### Calculated elastic constant C13, volume per atom and shear modulus of crystals of space group P3m1

Table 1 gives calculated values of elastic constant C13, volume per atom and shear modulus for 9 crystals of space group P3m1. The calculations used rVV10 and were run in the unnamed code.

```
crystal     C13 (GPa)  volume per atom (Å³)  shear modulus (GPa)
PbBr2              14                35.473                    7
Zr2TeSe2S          16                26.686                   13
Ga3InTe4           13                32.867                   15
Ga3InSe4           14                26.805                   17
Re4Te5S3           30                22.618                   17
Ga3InS4            13                23.485                   20
ZrTiSe2S2          13                22.877                   22
ScSn2SbSe5         28                27.331                   23
W2MoO6             15                11.643                   61
```

Consider the series Ga3InS4 13 GPa, Ga3InSe4 14 GPa, Ga3InTe4 13 GPa, in which one element descends a group of the periodic table. The elastic constant C13 follows no single direction from member to member. The volume per atom varies without a clear dependence on the elastic constant C13. A mean elastic constant C13 of 13 GPa is found for the 3 crystals that contain indium. The other crystals give a mean of 19 GPa. The calculations do not establish that all of these crystals can be made. Several exist only as theoretical structures.